The following table summarises the gap between filled and empty levels and maximum atomic spin moment obtained so far for 11 point defects in crystals that contain nitrogen. Every value comes from a calculation with rSCAN, run in VASP 6.6.1. Before these calculations, the crystal structures had been relaxed with PBEsol.

\begin{tabular}{lrrrr}
\hline
crystal & crystal structure & defect & gap between filled and empty levels (eV) & max. spin moment of an atom (μB) \\
\hline
SiGe5N8 & Pm & Ge vacancy (site 1 of 5), cell of 27 atoms & 0.00 & 0.787 \\
SiGeSnN4 & Pm & Ge vacancy (site 1 of 2), cell of 27 atoms & 0.12 & 0.645 \\
CaCN2 & R-3m & C vacancy, −0.5\% biaxial strain in the (0001) plane, cell of 31 atoms & 1.41 & 0.541 \\
Al3GaB2N6 & P31m & B vacancy, cell of 35 atoms & 0.87 & 0.503 \\
GaAl3N4 & C222 & Ga vacancy, −2.4\% biaxial strain in the (110) plane, cell of 31 atoms & 0.29 & 0.491 \\
BN & Cmc2\_1 & B interstitial, +1\% biaxial strain in the (11-20) plane, cell of 33 atoms & 0.39 & 0.408 \\
Mg2SiGeN4 & Pc & Mg vacancy (site 1 of 2), cell of 31 atoms & 0.00 & 0.354 \\
Ge3N4 & I-43d & N interstitial, cell of 29 atoms & 0.65 & 0.345 \\
Sr3GaN3 & P6\_3/m & Sr vacancy, cell of 27 atoms & 0.00 & 0.342 \\
LaN3O6 & R3m & 16.7\% C & 1.58 & 0.336 \\
Y2AlN3 & R3 & N vacancy (next to 1 Al and 3 Y), cell of 23 atoms & 0.16 & 0.169 \\
\hline
\end{tabular}

Knowing the maximum atomic spin moment of a crystal in this table tells us little about its gap between filled and empty levels. Taking the mean maximum atomic spin moment separately, we obtain 0.595 μB for the 3 crystals that contain silicon and 0.392 μB for all others. The N interstitial in Ge3N4 and the Sr vacancy in Sr3GaN3 have almost the same maximum atomic spin moment (0.345 μB and 0.342 μB), yet their gap between filled and empty levels differs clearly, at 0.65 eV and 0.00 eV.